Maximum gap near the Fermi level and distance to the site's neighbours of point defects in crystals that contain silver, calculated

This memo covers 11 point defects in crystals that contain silver. For each, maximum gap near the Fermi level and distance to the site's neighbours were calculated with PBE, using VASP.

```
crystal     crystal structure                                         defect  max. gap near the Fermi level (eV)  mean distance to neighbours (Å)
RhAgO2                   R-3m                                       14.3% Mn                                0.27                            1.943
Ag4SeS                   Amm2                     As-doped, cell of 24 atoms                                0.31                            2.572
AgIO4                   I-42m  25% Te, −1% biaxial strain in the (001) plane                                0.31                            1.861
Na2AgSb                  Cmcm                                       12.5% Ge                                0.38                            2.601
AlGaAg2O4               P-3m1                     Si-doped, cell of 32 atoms                                0.68                            1.860
AgCl                rock salt                      I-doped, cell of 32 atoms                                0.82                            2.929
NaLi4Ag3S4              P-43m                                       12.5% Pb                                0.96                            2.851
AlAgSe2                 I-42d                     Zn-doped, cell of 32 atoms                                1.06                            2.469
K2LiAgS2                P-4m2                     Rb-doped, cell of 24 atoms                                1.40                            3.361
NaAgBrCl                  R3m                                         25% Pb                                2.29                            3.053
Na3Ag2Cl5                R-3m                     Li-doped, cell of 30 atoms                                2.66                            2.701
```

The maximum gap near the Fermi level ranges from 0.27 eV for RhAgO2 with 14.3% Mn to 2.66 eV for Li-doped Na3Ag2Cl5. Sorting by distance to the site's neighbours roughly sorts by maximum gap near the Fermi level too. A larger distance to the site's neighbours mostly means a larger maximum gap near the Fermi level. The trend fails for As-doped Ag4SeS and Si-doped AlGaAg2O4. Of the two, As-doped Ag4SeS has the larger distance to the site's neighbours, at 2.572 Å against 1.860 Å. Yet its maximum gap near the Fermi level of 0.31 eV is smaller than the 0.68 eV of Si-doped AlGaAg2O4.